The following table gives density of states near the Fermi level, density and mean nearest-neighbour distance for 9 elemental crystals, as calculated by GPAW 26.7.0 at the r2SCAN+D3(BJ) level.

| crystal | structure | DOS within 0.2 eV of the Fermi level (states/eV per atom) | density (g/cm³) | mean nearest-neighbour distance (Å) |
|---|---|---|---|---|
| Ga | Cmce | 0.178 | 6.1 | 2.4762 |
| Cu | fcc | 0.280 | 9.3 | 2.5190 |
| Ag | bcc | 0.273 | 10.5 | 2.8084 |
| Sn | diamond | 0.023 | 5.7 | 2.8272 |
| Au | fcc | 0.268 | 18.7 | 2.9144 |
| Li | fcc | 0.453 | 0.6 | 3.0537 |
| Mg | bcc | 0.374 | 1.8 | 3.0550 |
| In | fcc | 0.410 | 7.4 | 3.3082 |
| Na | bcc | 0.432 | 1.1 | 3.6108 |

Mean nearest-neighbour distance and density of states near the Fermi level tend to rise together across the table. One exception: mean nearest-neighbour distance is 2.8272 Å for Sn and 2.5190 Å for Cu, while density of states near the Fermi level is 0.023 states/eV per atom for Sn and 0.280 states/eV per atom for Cu, so the density of states near the Fermi level of Sn is lower despite its larger mean nearest-neighbour distance.